Results for crystals of space group I4_1md: band gaps

Calculations with PBE in GPAW 26.7.0 have given us the band gaps of 8 crystals of space group I4_1md, which are set out in the table below. Unlike the other columns, the mean atomic mass was not calculated but taken from the formula of each crystal.

| crystal | mean atomic mass (u) | band gap (eV) |
|---|---|---|
| TiSiO4 | 23.3 | 1.6 |
| TiGeO4 | 30.7 | 1.4 |
| TiSnO4 | 38.4 | 1.5 |
| HfVO4 | 48.9 | 0.0 |
| LaAlSi | 64.7 | 0.0 |
| LaFeSi | 74.3 | 0.0 |
| TaN | 97.5 | 0.6 |
| NbBi | 150.9 | 0.0 |

Looking across the table, the band gap and the mean atomic mass mostly move in opposite directions, so that a larger band gap usually comes with a lower mean atomic mass. This tendency does not hold everywhere. TaN has a larger band gap than HfVO4 (0.6 eV against 0.0 eV), yet its mean atomic mass of 97.5 u is higher than the 48.9 u of HfVO4. The values TiSiO4 1.6 eV, TiGeO4 1.4 eV, TiSnO4 1.5 eV, where one element is replaced by the next one down its group, show no steady trend in the band gap.